Calculated mean nearest-neighbour distance, ionisation energy, band gap and electron affinity for single layers that contain sulfur

The table lists mean nearest-neighbour distance, ionisation energy, band gap and electron affinity for 13 single layers that contain sulfur. All values were calculated with PBEsol in the unnamed plane-wave code.

```json
[
  {"crystal": "ZrSnS4", "mean nearest-neighbour distance (Å)": 2.55, "ionisation energy (eV)": 6.5, "band gap (eV)": 0.218, "electron affinity (eV)": 6.303},
  {"crystal": "Zr2SeS3", "mean nearest-neighbour distance (Å)": 2.56, "ionisation energy (eV)": 6.0, "band gap (eV)": 0.677, "electron affinity (eV)": 5.346},
  {"crystal": "Bi2Sb2Te4SeS", "mean nearest-neighbour distance (Å)": 2.94, "ionisation energy (eV)": 5.1, "band gap (eV)": 0.698, "electron affinity (eV)": 4.431},
  {"crystal": "BiSbTeSeS", "mean nearest-neighbour distance (Å)": 2.79, "ionisation energy (eV)": 5.8, "band gap (eV)": 0.974, "electron affinity (eV)": 4.796},
  {"crystal": "Bi2Sb2Te2SeS3", "mean nearest-neighbour distance (Å)": 2.77, "ionisation energy (eV)": 5.9, "band gap (eV)": 1.030, "electron affinity (eV)": 4.845},
  {"crystal": "SnS", "mean nearest-neighbour distance (Å)": 2.56, "ionisation energy (eV)": 4.5, "band gap (eV)": 1.260, "electron affinity (eV)": 3.211},
  {"crystal": "GaBiS3", "mean nearest-neighbour distance (Å)": 2.45, "ionisation energy (eV)": 6.1, "band gap (eV)": 1.322, "electron affinity (eV)": 4.743},
  {"crystal": "MoSeS", "mean nearest-neighbour distance (Å)": 2.43, "ionisation energy (eV)": 5.6, "band gap (eV)": 1.608, "electron affinity (eV)": 4.002},
  {"crystal": "WSeS", "mean nearest-neighbour distance (Å)": 2.44, "ionisation energy (eV)": 5.4, "band gap (eV)": 1.705, "electron affinity (eV)": 3.685},
  {"crystal": "PtS2", "mean nearest-neighbour distance (Å)": 2.38, "ionisation energy (eV)": 6.4, "band gap (eV)": 1.776, "electron affinity (eV)": 4.577},
  {"crystal": "Li3ScGa2S6", "mean nearest-neighbour distance (Å)": 2.34, "ionisation energy (eV)": 6.9, "band gap (eV)": 2.397, "electron affinity (eV)": 4.537},
  {"crystal": "GaS", "mean nearest-neighbour distance (Å)": 2.33, "ionisation energy (eV)": 6.3, "band gap (eV)": 2.463, "electron affinity (eV)": 3.803},
  {"crystal": "PbSO3", "mean nearest-neighbour distance (Å)": 1.70, "ionisation energy (eV)": 5.8, "band gap (eV)": 3.731, "electron affinity (eV)": 2.031}
]
```

The table shows a tendency: a larger mean nearest-neighbour distance goes mostly with a smaller band gap. The tendency does not always hold. For BiSbTeSeS, the mean nearest-neighbour distance is larger than for ZrSnS4 (2.79 Å against 2.55 Å), and still its band gap is larger (0.974 eV against 0.218 eV). Mean band gap: 0.901 eV for the 3 crystals that contain tellurium, 1.716 eV for the others.